We report the density and volume per atom of 15 crystals of the Cu3Au type. The values were obtained from PBE calculations in the unnamed plane-wave code. The mean atomic mass in the table is not a result of the calculations. It follows directly from the chemical formula.

```
crystal	density (g/cm³)	volume per atom (Å³)	mean atomic mass (u)
Pb3Cl	9.0	30.38	164
TlRu3	13.3	15.80	127
RuSb3	8.5	22.70	117
HfGe3	9.0	18.38	99
Cu3Au	11.9	13.51	97
ZnMo3	9.6	15.23	88
Sr3Zn	3.3	41.14	82
Ti3W	8.1	16.81	82
ZrAs3	6.8	19.28	79
BaMn3	6.2	20.27	76
Nb3C	8.3	14.57	73
GaGe3	6.1	19.58	72
Sr3O	3.2	36.16	70
CuS3	4.2	15.80	40
CuSi3	4.4	14.02	37
```

TlRu3 shows the highest density, 13.3 g/cm³. At the other end, Sr3O has the lowest density, 3.2 g/cm³. A higher density generally goes with a higher mean atomic mass, although not in every case.

Nb3C and Sr3Zn run against this tendency. Nb3C has the higher density of the two (8.3 g/cm³ against 3.3 g/cm³), yet its mean atomic mass is lower (73 u against 82 u). The lower density of Sr3Zn relative to Nb3C arises despite its heavier atoms. It follows from the larger space each atom occupies. The volume per atom is 41.14 Å³ for Sr3Zn, compared with 14.57 Å³ for Nb3C. As density equals mean atomic mass over volume per atom, this explains the result.